### Mean nearest-neighbour distances across crystals of space group Pm-3m

The table lists the mean nearest-neighbour distances of 14 crystals of space group Pm-3m, calculated with AM05 in SIESTA. The mean atomic mass does not come from the calculations. It follows from the formula.

```
crystal   mean nearest-neighbour distance (Å)  mean atomic mass (u)
Sb                                     3.0706                   122
La3InN                                 2.7616                   109
Ta3MoC4                                2.2055                    86
Y3InN                                  2.5853                    79
SbO                                    2.3359                    69
Ca3PbO                                 2.6103                    69
InNi3N                                 2.0702                    61
CsLi3Br4                               3.1821                    59
Sc3InN                                 2.3998                    53
GaCo3N                                 2.0034                    52
Zr4C3N                                 2.3213                    52
BaCa3S4                                2.9495                    48
Zn4SO3                                 2.2426                    43
Ca3PCl3                                2.8217                    37
```

Of all entries, CsLi3Br4 reaches the largest mean nearest-neighbour distance (3.1821 Å), while GaCo3N stays at the smallest (2.0034 Å). Sorting by the mean atomic mass leaves the mean nearest-neighbour distance without any clear pattern. The series Sc3InN 2.3998 Å, Y3InN 2.5853 Å, La3InN 2.7616 Å replaces one element by the next heavier member of its group, and the mean nearest-neighbour distance increases each time.